**Computed values: band gap and electron affinity of sheets that contain chlorine**

The table covers 7 sheets that contain chlorine. Its columns give the band gap and electron affinity. Every value comes from a calculation with LDA in SIESTA. Relaxation of the structures was done first, with PBE+D3(BJ).

| crystal | form | band gap (eV) | electron affinity (eV) |
|---|---|---|---|
| NbS2Cl2 | 2 layers | 1.421 | 4.279 |
| Re3Se4Cl | 2 layers | 1.104 | 5.318 |
| Re3S4Cl | single layer | 1.451 | 5.494 |
| MgZnCl4 | 2 layers | 4.810 | 3.311 |
| ZrCl2 | 2 layers | 0.876 | 3.300 |
| Li2ReCl6 | 2 layers | 0.673 | 5.710 |
| CuTe2Cl | single layer | 0.922 | 4.371 |

Sorting by the band gap does not sort the electron affinity in any clear way. The electron affinity is largest for Li2ReCl6 and smallest for ZrCl2. The values are 5.710 eV and 3.300 eV. Of the crystals listed, 3 contain rhenium. Their electron affinity averages 5.507 eV, against 3.815 eV for the others.